**Results for crystals that contain iodine: band gaps**

My calculations with LDA in VASP gave the band gaps of the 10 crystals that contain iodine shown in the table. Unlike the other columns, the mean atomic mass comes from the formula and not from the calculations.

| crystal | mean atomic mass (u) | band gap (eV) |
|---|---|---|
| NaI (rock salt) | 74.95 | 3.6 |
| KI (NiAs type) | 83.00 | 3.8 |
| KI (CsCl type) | 83.00 | 3.3 |
| H4IN (P4/nmm) | 24.16 | 3.4 |
| Ca2AsI (R-3m) | 70.49 | 1.2 |
| PbBiIO2 (I4mm) | 115.02 | 1.6 |
| AgI (wurtzite) | 117.39 | 1.1 |
| PbI2 (CdI2 type) | 153.67 | 1.9 |
| CsI (rock salt) | 129.91 | 3.8 |
| Na3SeI (Pm-3m) | 54.97 | 2.2 |

I also checked whether the band gap depends on the mean atomic mass, but the values in the table show no clear link.